Change in volume per atom, density of states near the Fermi level and distance to the site's neighbours of point defects in crystals that contain nitrogen

The table below lists the change in volume per atom, density of states near the Fermi level and distance to the site's neighbours of 15 point defects in crystals that contain nitrogen, calculated with r2SCAN in VASP.

```
crystal,crystal structure,defect,change in volume (%),DOS within 0.4 eV of the Fermi level (states/eV per atom),mean distance to neighbours (Å)
TiMo3N4,P-6m2,25% S,10.535,0.4,2.4318
Hf2Ti2AlN3,P6_3/mmc,16.7% As,7.385,0.3,2.6868
Zr3HfN4,Pmmm,16.7% Bi,4.901,0.3,2.4160
HfTi2CN2,P3m1,12.5% P,4.822,0.3,2.3881
Mo2AlN,P6_3/mmc,25% P,3.979,0.6,2.4887
ZrHf5N6,P-6m2,16.7% B,3.424,0.3,2.3116
HfTi3C3N,R3m,8.33% Pb,3.027,0.2,2.3255
Hf2TiNbN4,P2/m,"Bi-doped, cell of 32 atoms",2.926,0.4,2.3334
Zr4Ti4N5,P-4m2,20% C,1.327,0.5,2.2234
W2MoN3,P-6m2,"Ta-doped, cell of 24 atoms",0.776,0.4,2.1814
ZrHf3N4,P4/mmm,"C-doped, cell of 32 atoms",0.537,0.3,2.2468
HfTiCN,R3m,"Zr-doped, cell of 28 atoms",0.370,0.3,2.2752
Hf4CN3,Pm-3m,"Ta-doped, cell of 32 atoms",-0.584,0.3,2.2695
HfTiN2,P4/mmm,"V-doped, cell of 32 atoms",-1.592,0.4,2.1731
AlIn3PN3,P3m1,"Ga-doped, cell of 32 atoms",-1.991,0.1,2.0057
```

In general, where the distance to the site's neighbours is larger, the change in volume per atom is larger too, with some exceptions. Zr-doped HfTiCN and Zr4Ti4N5 with 20% C go against this: Zr-doped HfTiCN has a distance to the site's neighbours of 2.2752 Å and Zr4Ti4N5 with 20% C one of 2.2234 Å, but the change in volume per atom is 0.370 % for Zr-doped HfTiCN and 1.327 % for Zr4Ti4N5 with 20% C, so that of Zr-doped HfTiCN is smaller. The distance to the site's neighbours ranges from 2.0057 Å for Ga-doped AlIn3PN3 up to 2.6868 Å for Hf2Ti2AlN3 with 16.7% As. With a distance to the site's neighbours of 2.4318 Å, TiMo3N4 with 25% S is very close to Zr3HfN4 with 16.7% Bi at 2.4160 Å. In change in volume per atom, however, the two are well apart, at 10.535 % and 4.901 %.